## Distance to the site's neighbours and change in volume per atom of point defects in crystals that contain nitrogen

This table covers 9 point defects in crystals that contain nitrogen. For each, it gives the distance to the site's neighbours and change in volume per atom, calculated with LDA in the unnamed code.

| crystal | crystal structure | defect | mean distance to neighbours (Å) | change in volume (%) |
|---|---|---|---|---|
| Zr2NbMoN4 | Pmm2 | Pb-doped, cell of 32 atoms | 2.46 | 2.83 |
| Ta2NbN3 | R32 | Zr-doped, cell of 24 atoms | 2.25 | 0.95 |
| WMoN2 | P3m1 | B-doped, cell of 32 atoms | 2.16 | 0.65 |
| Sc3InN4 | Cmmm | C-doped, cell of 32 atoms | 2.25 | 0.72 |
| NbN | WC type | 5.56% Zn | 2.28 | -0.31 |
| H4NF | P6_3mc | 25% O | 1.51 | -2.16 |
| Hf3Ti3N4O6 | Amm2 | 16.7% Cl | 2.38 | 8.09 |
| InN | wurtzite | 12.5% Si | 2.43 | 7.61 |
| Ga5AsP2N2 | R3m | O-doped, cell of 30 atoms | 2.29 | 2.09 |

The distance to the site's neighbours is largest for Pb-doped Zr2NbMoN4, at 2.46 Å, and smallest for H4NF with 25% O, at 1.51 Å. Distance to the site's neighbours and change in volume per atom mostly rise together. A larger distance to the site's neighbours usually comes with a larger change in volume per atom. Pb-doped Zr2NbMoN4 and Hf3Ti3N4O6 with 16.7% Cl go against this trend. The distance to the site's neighbours of Pb-doped Zr2NbMoN4 is larger (2.46 Å against 2.38 Å). Yet its change in volume per atom is smaller: 2.83 % against 8.09 %. Pb-doped Zr2NbMoN4 and InN with 12.5% Si nearly match in distance to the site's neighbours: 2.46 Å against 2.43 Å. In change in volume per atom they do not: 2.83 % against 7.61 %.